**Computed longitudinal speed of sound, transverse speed of sound and mean nearest-neighbour distance of crystals that contain scandium**

The following 21 crystals that contain scandium were calculated with SevenNet-0+D3(BJ). The program was SevenNet 0.13.0. The table shows their longitudinal speed of sound, transverse speed of sound and mean nearest-neighbour distance.

<table>
<tr><th>crystal</th><th>structure</th><th>longitudinal speed of sound (km/s)</th><th>transverse speed of sound (km/s)</th><th>mean nearest-neighbour distance (Å)</th></tr>
<tr><td>YScInN3</td><td>P3m1</td><td>6.46</td><td>3.52</td><td>2.3058</td></tr>
<tr><td>Sc2InN3</td><td>Immm</td><td>7.43</td><td>4.13</td><td>2.2443</td></tr>
<tr><td>Y3ScAl4In4N12</td><td>P3m1</td><td>6.65</td><td>3.43</td><td>2.2062</td></tr>
<tr><td>YSc4AlN6</td><td>Cm</td><td>8.79</td><td>4.88</td><td>2.1570</td></tr>
<tr><td>Sr2ScTaO6</td><td>C2/m</td><td>5.86</td><td>2.74</td><td>2.1120</td></tr>
<tr><td>Sc3InO6</td><td>Pc</td><td>7.43</td><td>3.91</td><td>2.0867</td></tr>
<tr><td>ScTaPb2O6</td><td>Amm2</td><td>4.45</td><td>2.30</td><td>2.0595</td></tr>
<tr><td>ScTaO4</td><td>P2_1</td><td>6.37</td><td>3.48</td><td>2.0277</td></tr>
<tr><td>Y2ScAlO6</td><td>C2/m</td><td>7.19</td><td>3.66</td><td>1.9902</td></tr>
<tr><td>ScGa2InO6</td><td>R3</td><td>6.84</td><td>3.39</td><td>1.9871</td></tr>
<tr><td>Sc3AlO6</td><td>R3</td><td>8.76</td><td>4.66</td><td>1.9786</td></tr>
<tr><td>YScTaNbO8</td><td>P2</td><td>5.53</td><td>2.77</td><td>1.9765</td></tr>
<tr><td>YScTa2O8</td><td>P2</td><td>5.38</td><td>2.72</td><td>1.9756</td></tr>
<tr><td>ScGa2InO6</td><td>Cm</td><td>5.52</td><td>2.55</td><td>1.9416</td></tr>
<tr><td>ScAl2InO6</td><td>R3</td><td>7.68</td><td>4.22</td><td>1.9266</td></tr>
<tr><td>ScGaCu2O4</td><td>P-3m1</td><td>5.91</td><td>2.60</td><td>1.8953</td></tr>
<tr><td>ScAlCu2O4</td><td>C2/m</td><td>6.69</td><td>3.36</td><td>1.8800</td></tr>
<tr><td>Sc2ZnSiO6</td><td>P2_1/c</td><td>7.66</td><td>3.88</td><td>1.8748</td></tr>
<tr><td>ScTaGe2O8</td><td>I-4m2</td><td>7.17</td><td>3.62</td><td>1.8099</td></tr>
<tr><td>Sc2TiSiO7</td><td>Cm</td><td>7.72</td><td>3.97</td><td>1.7827</td></tr>
<tr><td>ScTaSi2O8</td><td>I-4m2</td><td>8.06</td><td>4.24</td><td>1.7057</td></tr>
</table>

Among these crystals, the transverse speed of sound of YSc4AlN6 is highest, namely 4.88 km/s. That of ScTaPb2O6 is lowest, namely 2.30 km/s. On the whole, the transverse speed of sound is higher where the longitudinal speed of sound is higher. This is a tendency, not a law. Compare ScGa2InO6 (R3) and YScInN3. The longitudinal speed of sound of ScGa2InO6 (R3) is higher, at 6.84 km/s against 6.46 km/s. Yet its transverse speed of sound is lower: 3.39 km/s against 3.52 km/s. ScAlCu2O4 and ScTaO4 also run against the tendency. With 6.69 km/s, the longitudinal speed of sound of ScAlCu2O4 is higher than the 6.37 km/s of ScTaO4. The transverse speed of sound of ScAlCu2O4, at 3.36 km/s, is lower than that of ScTaO4, at 3.48 km/s. The 3 crystals that contain gallium have a mean transverse speed of sound of 2.85 km/s. For the others, the mean is 3.64 km/s.